For 11 crystals that contain lead, the band gap and mean nearest-neighbour distance listed here come from calculations with LDA, carried out in Quantum ESPRESSO. Unlike the other columns, the mean atomic mass needs no calculation of this kind, since it comes straight from the formula.

```
crystal,structure,mean atomic mass (u),band gap (eV),mean nearest-neighbour distance (Å)
TaPbNO2,P4/mmm,86.8,0.31,2.1628
HfTiPb2O6,P4/mmm,73.7,1.59,2.1190
GePb5C4,R3m,115.7,0.00,2.3088
ScPbS2,P4/mmm,79.1,0.00,2.7551
Pb2TeS,P4/mmm,143.5,0.00,3.0647
La3PbTe4,Pm-3m,141.8,0.00,3.1866
BaSrZrPbO6,Pmmm,61.9,1.95,2.2325
RhPb,P6/mmm,155.1,0.00,2.7439
LaPbS2,P4/mmm,102.6,0.00,2.9056
Mg2Pb,antifluorite,85.3,0.00,2.9204
YPbS2,P4/mmm,90.1,0.00,2.8181
```

Of all the crystals listed, La3PbTe4 has the largest mean nearest-neighbour distance, namely 3.1866 Å, and HfTiPb2O6 the smallest, namely 2.1190 Å. Broadly speaking, a larger band gap goes hand in hand with a smaller mean nearest-neighbour distance in this table. BaSrZrPbO6 and TaPbNO2 go against the tendency: BaSrZrPbO6 has the larger band gap of the two (1.95 eV against 0.31 eV), while its mean nearest-neighbour distance is larger (2.2325 Å against 2.1628 Å). Replacing a single element with the next one down its group of the periodic table raises the mean nearest-neighbour distance at every step: ScPbS2 2.7551 Å, YPbS2 2.8181 Å, LaPbS2 2.9056 Å.